### Crystals of four elements: volume per atom and density

Below are 6 crystals of four elements with their volume per atom and density. We computed them with PET-MAD-S 1.6, using UPET. Unlike the other columns, the mean atomic mass follows directly from the formula.

| crystal | mean atomic mass (u) | volume per atom (Å³) | density (g/cm³) |
|---|---|---|---|
| SrTl2PbI6 (C2/m) | 146.50 | 42.98 | 5.661 |
| Ga2InSb2P (P3m1) | 88.13 | 27.86 | 5.252 |
| KAg2PS4 (I-42m) | 51.76 | 22.65 | 3.794 |
| Hf2Te2H3F (Fmmm) | 79.28 | 22.09 | 5.960 |
| TaReMo2P4 (Pmm2) | 85.37 | 14.60 | 9.707 |
| Sr2ZnMoO6 (Fm-3m) | 43.26 | 12.45 | 5.769 |

The largest volume per atom is found for SrTl2PbI6 (42.98 Å³), the smallest volume per atom for Sr2ZnMoO6 (12.45 Å³). Crystals with a higher mean atomic mass mostly have a larger volume per atom as well. Not all crystals follow this. TaReMo2P4 has a higher mean atomic mass than KAg2PS4, 85.37 u against 51.76 u. Its volume per atom, 14.60 Å³, is still smaller than the 22.65 Å³ of KAg2PS4.